**Volume per atom, maximum zone-centre phonon frequency without LO shift, effective electron mass and density for a set of crystals that contain germanium**

The table lists volume per atom, maximum zone-centre phonon frequency without LO shift, effective electron mass and density for 18 crystals that contain germanium, calculated with rev-vdW-DF2 in VASP.

| crystal | structure | volume per atom (Å³) | max. phonon at Γ, no LO shift (cm⁻¹) | electron mass (mₑ) | density (g/cm³) |
|---|---|---|---|---|---|
| HfGeO4 | P-4m2 | 10.604 | 725.13 | 0.2 | 8.224 |
| GePbO2 | P4mm | 16.508 | 428.80 | 0.3 | 7.841 |
| Lu2Ge2O5 | P-3m1 | 14.068 | 486.78 | 0.4 | 7.544 |
| CdGeO2 | P4mm | 14.379 | 454.00 | 0.5 | 6.266 |
| In2Ge2O5 | P-3m1 | 13.642 | 478.29 | 0.2 | 6.152 |
| Ge3SnTe2Se2 | Pm | 26.751 | 186.51 | 0.2 | 5.817 |
| GeSnO2 | P4/nmm | 16.037 | 523.44 | 0.3 | 5.781 |
| Ge3SnTeSe3 | Pm | 25.658 | 206.53 | 0.2 | 5.672 |
| Ge2TeSe | P2_1/m | 25.803 | 176.03 | 0.2 | 5.660 |
| Ga2Ge2O5 | P-3m1 | 11.889 | 493.71 | 1.0 | 5.660 |
| Ge4TeSe3 | P4mm | 24.074 | 195.47 | 0.2 | 5.648 |
| Ge2O3 | Cmcm | 11.733 | 650.62 | 0.8 | 5.470 |
| GeSnSeS | P2_1/m | 24.097 | 267.70 | 0.2 | 5.209 |
| La2GeBr2 | R-3m | 33.199 | 183.19 | 0.4 | 5.104 |
| Ge2SeS | Amm2 | 21.605 | 281.97 | 0.2 | 4.925 |
| La2GeCl2 | R-3m | 30.352 | 201.01 | 0.3 | 4.610 |
| GeS | Pnma | 20.812 | 314.39 | 0.3 | 4.176 |
| AlGePS | P3m1 | 22.015 | 436.80 | 0.5 | 3.067 |

Where the volume per atom is larger, the maximum zone-centre phonon frequency without LO shift is usually lower. Compared with In2Ge2O5, GeSnO2 has a larger volume per atom (16.037 Å³ against 13.642 Å³) but a higher maximum zone-centre phonon frequency without LO shift (523.44 cm⁻¹ against 478.29 cm⁻¹), contrary to the tendency.

Ge3SnTeSe3 and Ge4TeSe3 also depart from the tendency. Ge3SnTeSe3 has the larger volume per atom, 25.658 Å³ compared with 24.074 Å³, but its maximum zone-centre phonon frequency without LO shift of 206.53 cm⁻¹ is higher than the 195.47 cm⁻¹ of Ge4TeSe3. Of the crystals listed, 8 contain oxygen. Their mean maximum zone-centre phonon frequency without LO shift is 530.10 cm⁻¹, against 244.96 cm⁻¹ for the others. Of all entries, HfGeO4 shows the highest maximum zone-centre phonon frequency without LO shift (725.13 cm⁻¹) and Ge2TeSe the lowest (176.03 cm⁻¹).